14 crystals of space group P4mm were calculated with PBE in VASP 6.6.1. The table gives their maximum atomic spin moment, degree of spin polarisation near the Fermi level and volume per atom.

| crystal | max. spin moment of an atom (μB) | degree of spin polarisation (%) | volume per atom (Å³) |
|---|---|---|---|
| Y2AlCo2As | 0.33 | 29.47 | 18.490 |
| CoNiSiGe | 0.39 | 34.00 | 12.080 |
| Zr2TiVN4 | 1.19 | 28.18 | 10.905 |
| Zr2HfVN4 | 1.54 | 31.83 | 11.421 |
| Cd3CoAgPt3 | 1.66 | 50.17 | 17.116 |
| CoNi2Cu4Pt | 1.68 | 59.03 | 12.046 |
| Co2Cu4PtRu | 1.71 | 27.98 | 12.465 |
| Na2Mn2SbAs | 2.40 | 22.87 | 20.337 |
| Fe2Co3Cu3 | 2.72 | 60.42 | 11.559 |
| MnAlNiAg | 3.08 | 27.61 | 13.963 |
| MnCo2Pt | 3.27 | 16.93 | 12.705 |
| Mn2Fe3Ni4Pt | 3.43 | 47.60 | 12.301 |
| MnBiSO2 | 3.60 | 100.00 | 16.413 |
| MnNi2Pd | 3.68 | 64.25 | 12.870 |

The volume per atom is largest for Na2Mn2SbAs at 20.337 Å³ and smallest for Zr2TiVN4 at 10.905 Å³. Sorting by maximum atomic spin moment gives no recognizable pattern in volume per atom. With maximum atomic spin moments of 1.66 μB and 1.68 μB, Cd3CoAgPt3 and CoNi2Cu4Pt are almost equal in maximum atomic spin moment, while their volumes per atom of 17.116 Å³ and 12.046 Å³ differ clearly.

Volumes from PBE tend to come out slightly larger than measured ones, which makes the densities slightly too low. Not all of these crystals need be possible to make. Calculations like these cannot tell, and some of the crystals exist only on paper.